Here you will find 9 crystals of space group Pmm2 together with their band gap and lattice parameter a. Every value comes from a PBE+D3 calculation run in SIESTA.

```
crystal      band gap (eV)   a (Å)
Ga3InSb4              0.00  4.4505
GaIn3Sb2AsP           0.00  4.3960
Mg3AsP                1.21  4.2383
Cs5Rb6NaO12           1.56  4.1606
AlGa3SbAs3            0.23  4.1441
AlGa3SbP3             0.54  4.0117
CsRb3Na2O6            1.19  3.9395
CsRb6Na5O12           1.49  3.9287
Ba2Sr3CdO6            1.79  3.6730
```

Among the crystals in the table, Ga3InSb4 has the largest lattice parameter a at 4.4505 Å, and Ba2Sr3CdO6 has the smallest at 3.6730 Å. On the whole, lattice parameter a and band gap move in opposite directions here: a larger lattice parameter a usually comes with a smaller band gap. An example that goes the other way: the lattice parameter a of Cs5Rb6NaO12 (4.1606 Å) is larger than that of CsRb3Na2O6 (3.9395 Å), and still Cs5Rb6NaO12 has a larger band gap, 1.56 eV compared with 1.19 eV. Of the crystals in the table, 4 contain oxygen. Their mean lattice parameter a is 3.9254 Å, while the rest average 4.2481 Å. With a lattice parameter a of 4.1606 Å for Cs5Rb6NaO12 and 4.1441 Å for AlGa3SbAs3, the two are almost equal in lattice parameter a. Their band gap values, 1.56 eV and 0.23 eV, are not.